For 11 crystals of space group P-43m, we calculated the effective hole mass and band gap with r2SCAN as implemented in VASP 6.6.1. All structures were first relaxed with PBEsol, a method other than the one used here.

| crystal | hole mass (mₑ) | band gap (eV) |
|---|---|---|
| Mg3CdO4 | 1.5 | 2.633 |
| InB3N4 | 0.9 | 3.881 |
| Na5Li3Te4 | 0.7 | 3.043 |
| Si3PbC4 | 0.6 | 2.376 |
| Sr4GeBr4 | 0.5 | 0.434 |
| Ge3C5 | 0.5 | 1.238 |
| Si3C5 | 0.5 | 1.651 |
| Mg4GeBr4 | 0.4 | 1.137 |
| Ga3BP4 | 0.3 | 1.374 |
| GaB3P4 | 0.2 | 0.562 |
| Si3Ge5 | 0.1 | 0.669 |

- Of all crystals listed, Mg3CdO4 has the largest effective hole mass (1.5 mₑ), while Si3Ge5 has the smallest effective hole mass (0.1 mₑ).
- On the whole, the band gap and the effective hole mass rise together, with a larger band gap mostly matching a larger effective hole mass.
- The tendency does not hold for Ga3BP4 and Sr4GeBr4. Although Ga3BP4 has a larger band gap, 1.374 eV compared with 0.434 eV, its effective hole mass of 0.3 mₑ is smaller than the 0.5 mₑ of Sr4GeBr4.